Below are work function and density of states near the Fermi level of 10 films with (101) faces. The values come from PBE calculations run in SIESTA 5.4.2. These calculations start from structures relaxed with PBEsol.

```
crystal        crystal structure    film  work function (eV)  DOS within 0.2 eV of the Fermi level (states/eV per atom)
TlCu2Se2(101)             I4/mmm   7.3 Å               5.239                                                       0.39
Tl2Au(101)                I4/mcm   6.7 Å               3.592                                                       0.46
AgO(101)                P4_2/mmc  11.1 Å               5.379                                                       0.50
FePt(101)                 P4/mmm  13.1 Å               4.924                                                       0.77
Ta2Si(101)                I4/mcm   5.8 Å               3.635                                                       0.82
FeNi(101)                 P4/mmm   8.1 Å               4.755                                                       0.84
Zr4AuP(101)               P4/mcc   8.3 Å               2.994                                                       1.04
Zr2Si(101)                I4/mcm   4.1 Å               2.995                                                       1.04
Co2B(101)                 I4/mcm   7.9 Å               4.426                                                       1.18
Zr2Ni(101)                I4/mcm   8.0 Å               2.890                                                       1.19
```

- Density of states near the Fermi level and work function tend to move in opposite directions: where density of states near the Fermi level is higher, work function is usually smaller.
- Compare FeNi(101) and Tl2Au(101): density of states near the Fermi level is 0.84 states/eV per atom and 0.46 states/eV per atom, work function is 4.755 eV and 3.592 eV. So FeNi(101) has the higher density of states near the Fermi level but the larger work function.
- The 3 crystals that contain zirconium have a mean work function of 2.960 eV. The others average 4.564 eV.